The lattice parameter a and formation energy tabulated here were calculated for 14 crystals of space group Imm2 that contain arsenic. The calculations used LDA and were run in VASP. The column for mean atomic mass follows from each formula alone and is independent of the calculations.

| crystal | a (Å) | formation energy (eV/atom) | mean atomic mass (u) |
|---|---|---|---|
| Al2GaAsN2 | 3.242 | −0.887 | 38 |
| Ga3AsP2 | 3.867 | −0.379 | 58 |
| Ga2In3As2P3 | 4.045 | −0.248 | 73 |
| Ga2In3Sb3As2 | 4.332 | −0.125 | 100 |
| B3SbAs2 | 3.462 | 0.142 | 51 |
| Ga3As2P | 3.919 | −0.347 | 65 |
| Al2GaAs3 | 3.989 | −0.414 | 58 |
| Al5SbAs2P2 | 4.004 | −0.423 | 47 |
| Al2Ga2InAs5 | 4.036 | −0.342 | 68 |
| Ga2InAs3 | 4.063 | −0.269 | 80 |
| Al2GaAsP2 | 3.889 | −0.497 | 43 |
| GaIn2AsP2 | 4.072 | −0.259 | 73 |
| AlIn2Sb2As | 4.373 | −0.147 | 96 |
| In2BAsP2 | 3.809 | −0.073 | 63 |

On balance, a larger lattice parameter a goes with a higher mean atomic mass in this set. An exception is Al5SbAs2P2 compared with In2BAsP2: although the lattice parameter a of Al5SbAs2P2 is larger (4.004 Å against 3.809 Å), its mean atomic mass is lower (47 u against 63 u). In terms of lattice parameter a, AlIn2Sb2As (4.373 Å) and Al2GaAsN2 (3.242 Å) mark the two ends of the range. Ga2In3As2P3 and Al5SbAs2P2 are practically level in lattice parameter a, with 4.045 Å and 4.004 Å, yet their mean atomic mass differs clearly, being 73 u for the former and 47 u for the latter. Among the crystals that contain indium, 7 in all, the mean lattice parameter a comes to 4.104 Å, whereas the other entries give a mean of 3.767 Å.